In the table that follows, 8 crystals that contain potassium are listed together with their minimum optical phonon frequency, density and mean nearest-neighbour distance. These values were not measured but calculated, with HSE06 in the unnamed plane-wave code. The mean atomic mass was derived from the formula of each crystal rather than from the calculations.

```
crystal   structure  min. optical phonon at Γ (cm⁻¹)  density (g/cm³)  mean nearest-neighbour distance (Å)  mean atomic mass (u)
KInSe2         R-3m                            88.32             4.73                               2.9156                  78.0
KBaTa2O6      Fm-3m                           130.67             8.02                               2.1847                  63.4
KSrHf2O6     P4/mmm                            41.84             6.80                               2.2341                  58.0
KSrNb2O6     P4/mmm                           104.04             5.30                               2.1625                  40.9
KBaV2O6       Fm-3m                          −291.78             5.51                               2.0760                  37.4
KBaTi2O6      Fm-3m                          −400.43             4.96                               2.1391                  36.8
KNbO3          P4mm                          −124.91             4.61                               2.0762                  36.0
KSrTi2O6     P4/mmm                           −90.11             4.44                               2.1104                  31.8
```

Where the mean nearest-neighbour distance was larger, the minimum optical phonon frequency was mostly higher too. This did not hold for KInSe2 and KBaTa2O6. The mean nearest-neighbour distance of KInSe2 was larger (2.9156 Å against 2.1847 Å), while its minimum optical phonon frequency was lower (88.32 cm⁻¹ against 130.67 cm⁻¹).

Although KBaTi2O6 and KSrTi2O6 hardly differed in mean nearest-neighbour distance (2.1391 Å against 2.1104 Å), they differed clearly in minimum optical phonon frequency, which was −400.43 cm⁻¹ for KBaTi2O6 and −90.11 cm⁻¹ for KSrTi2O6. The values of the minimum optical phonon frequency spanned the range between KBaTi2O6, with −400.43 cm⁻¹, and KBaTa2O6, with 130.67 cm⁻¹. Where the table gave a negative phonon frequency, the mode was imaginary in fact. Its presence meant that this form of the structure was not stable. Calculations of this kind did not show whether all of these crystals could be made, and some of them existed only on paper.